Films that contain nitrogen, with calculated band gap, ionisation energy and electron affinity

The table lists 8 films that contain nitrogen with their band gap, ionisation energy and electron affinity. All values were calculated with PBE+D3 in CP2K. The crystal structures had been relaxed with PBEsol before these calculations.

| crystal | crystal structure | film | band gap (eV) | ionisation energy (eV) | electron affinity (eV) |
|---|---|---|---|---|---|
| Ge3N4(0001) | P6_3/m | 4.6 Å | 0.42 | 6.11 | 5.696 |
| Al2GaN3(11-20) | P3m1 | 6.2 Å | 2.22 | 5.71 | 3.489 |
| AlN(10-10) | wurtzite | 8.1 Å | 2.56 | 5.63 | 3.065 |
| InAlN2(010) | Pna2_1 | 16.6 Å | 1.42 | 5.61 | 4.190 |
| AlB2PN2(100) | Imm2 | 5.1 Å | 0.63 | 5.17 | 4.542 |
| AlGaAsN(11-20) | R3m | 7.1 Å | 0.47 | 4.97 | 4.503 |
| MgSiN2(100) | Pna2_1 | 5.3 Å | 2.43 | 4.92 | 2.492 |
| Mg2SiSnN4(100) | I-4 | 4.7 Å | 0.80 | 4.44 | 3.647 |

The largest electron affinity in the table belongs to Ge3N4(0001), at 5.696 eV. The smallest belongs to MgSiN2(100), at 2.492 eV. The band gap and the electron affinity tend to move in opposite directions. Where the band gap is larger, the electron affinity is mostly smaller. AlN(10-10) and MgSiN2(100) go against this tendency. AlN(10-10) has the larger band gap of the two (2.56 eV against 2.43 eV). Yet its electron affinity is larger (3.065 eV against 2.492 eV).